### Calculated band gap and lattice parameter a for crystals of space group Pmn2_1 that contain phosphorus

For 6 crystals of space group Pmn2_1 that contain phosphorus I computed the band gap and lattice parameter a using r2SCAN as implemented in GPAW 26.7.0. The values are collected below. The mean atomic mass is not a result of the calculations. It follows directly from the formula.

| crystal | band gap (eV) | a (Å) | mean atomic mass (u) |
|---|---|---|---|
| AlInAsP | 1.8 | 4.093 | 62 |
| Al2AsP | 1.7 | 3.947 | 40 |
| Al3AsP2 | 1.6 | 3.923 | 36 |
| Ga2AsP | 1.5 | 3.946 | 61 |
| B2PN | 0.6 | 2.881 | 17 |
| In2AsP | 0.5 | 4.242 | 84 |

I see the lattice parameter a and the mean atomic mass rising together in most cases: a crystal with a larger lattice parameter a usually has a higher mean atomic mass. Compare Al2AsP with Ga2AsP: the first has the larger lattice parameter a (3.947 Å against 3.946 Å) and still the lower mean atomic mass (40 u against 61 u). The largest lattice parameter a here belongs to In2AsP, at 4.242 Å. At the other end is B2PN, with 2.881 Å.